### Computed maximum atomic spin moment and band gap across crystals of three elements

For this exercise we computed the maximum atomic spin moment and band gap of 10 crystals of three elements with LDA+U, using SIESTA, and collected the results in the following table. All calculations start from structures that were relaxed with PBEsol in a previous step.

| crystal | structure | max. spin moment of an atom (μB) | band gap (eV) |
|---|---|---|---|
| NiWO4 | P2/c | 1.651 | 1.600 |
| CoCO3 | R-3c | 2.630 | 1.910 |
| LiCrO2 | C2/m | 2.659 | 2.612 |
| Ca3VO4 | Pm-3m | 2.720 | 2.700 |
| ZnCr2O4 | spinel | 2.928 | 2.458 |
| MnCuO2 | P-1 | 3.735 | 1.021 |
| NaMnF3 | cubic perovskite | 4.597 | 2.445 |
| MnNi3F8 | P2/m | 4.627 | 2.824 |
| RbMnF3 | cubic perovskite | 4.632 | 4.123 |
| CsMnF3 | cubic perovskite | 4.661 | 4.773 |

There is a general tendency in the table for the band gap to increase as the maximum atomic spin moment increases. Contrary to this tendency, MnCuO2 has a larger maximum atomic spin moment than LiCrO2 (3.735 μB against 2.659 μB), while its band gap is smaller (1.021 eV against 2.612 eV). Likewise, the band gap of NaMnF3, 2.445 eV, is smaller than that of Ca3VO4, 2.700 eV, even though the maximum atomic spin moment of NaMnF3 is larger (4.597 μB versus 2.720 μB). In maximum atomic spin moment, NaMnF3 and CsMnF3 hardly differ (4.597 μB against 4.661 μB). In band gap, however, they do: 2.445 eV for NaMnF3, 4.773 eV for CsMnF3. As for the band gap, the two ends of the range are marked by CsMnF3 with 4.773 eV and by MnCuO2 with 1.021 eV. Averaged over the 6 crystals that contain oxygen, the band gap comes to 2.050 eV, compared with 3.541 eV for the rest of the table.